### Table of density, minimum direct gap and mean nearest-neighbour distance for crystals that contain niobium

The table holds 12 crystals that contain niobium with their density, minimum direct gap and mean nearest-neighbour distance, all calculated with BLYP using SIESTA.

| crystal | structure | density (g/cm³) | minimum direct gap (eV) | mean nearest-neighbour distance (Å) |
|---|---|---|---|---|
| TaNbO5 | Pm | 5.80 | 2.2 | 1.95 |
| Ba2LaNbO6 | Fm-3m | 5.77 | 2.9 | 2.29 |
| Ba3MgNb2O9 | P-3m1 | 5.81 | 2.8 | 2.21 |
| Nb2O5 | C2/c | 4.89 | 2.5 | 1.88 |
| MgNb2Pb3O9 | P-3m1 | 7.73 | 2.7 | 2.17 |
| LiNbO3 | cubic perovskite | 3.86 | 2.4 | 2.16 |
| Ba2ScNbO6 | Fm-3m | 5.72 | 2.6 | 2.24 |
| Ca2ScNbO6 | P4/mmm | 3.86 | 1.4 | 2.14 |
| Nb2O5 | C2/m | 4.27 | 2.6 | 1.89 |
| Ba2LuNbO6 | Fm-3m | 6.78 | 2.9 | 2.25 |
| KNbO3 | cubic perovskite | 4.45 | 2.1 | 2.20 |
| NaNbO3 | cubic perovskite | 4.21 | 2.3 | 2.17 |

Replacing one element by the next in its group, LiNbO3 3.86 g/cm³, NaNbO3 4.21 g/cm³, KNbO3 4.45 g/cm³, raises the density each time. On the whole the density goes up with the minimum direct gap, with some exceptions.

Nb2O5 (C2/m) and TaNbO5 do not fit the trend: minimum direct gap 2.6 eV against 2.2 eV, yet density 4.27 g/cm³ against 5.80 g/cm³, so the density of Nb2O5 (C2/m) is lower. There is one more case of this kind. Although the minimum direct gap of LiNbO3 (2.4 eV) is larger than that of KNbO3 (2.1 eV), the density of LiNbO3 is lower, 3.86 g/cm³ compared with 4.45 g/cm³ for KNbO3. I split the table: the 4 crystals that contain barium average 6.02 g/cm³ in density, the remaining ones 4.88 g/cm³.